Here is a table of 7 crystals of space group Pbcn with their formation energy and lattice parameter c, all calculated with PET-OMat-S in UPET 0.3.1.

```
crystal  formation energy (eV/atom)   c (Å)
W2C                          -0.043  5.2546
Mo2C                         -0.184  5.2178
Ta2C                         -0.601  5.3958
CdCl2                        -1.242  6.6784
Ta2B                         -0.324  5.5535
Fe2N                         -0.090  4.7308
W2B                          -0.098  5.3739
```

Looking at the lattice parameter c, the range runs from 4.7308 Å for Fe2N up to 6.6784 Å for CdCl2. The lattice parameter c and the formation energy broadly run in opposite directions here. A larger lattice parameter c usually means a lower formation energy, though not in every case. W2C and Mo2C are a case where the trend breaks. Although W2C has the larger lattice parameter c, at 5.2546 Å versus 5.2178 Å, its formation energy is higher, at -0.043 eV/atom versus -0.184 eV/atom. With lattice parameters c of 5.3958 Å and 5.3739 Å, Ta2C and W2B are very close in lattice parameter c. Their formation energies, -0.601 eV/atom and -0.098 eV/atom, are not.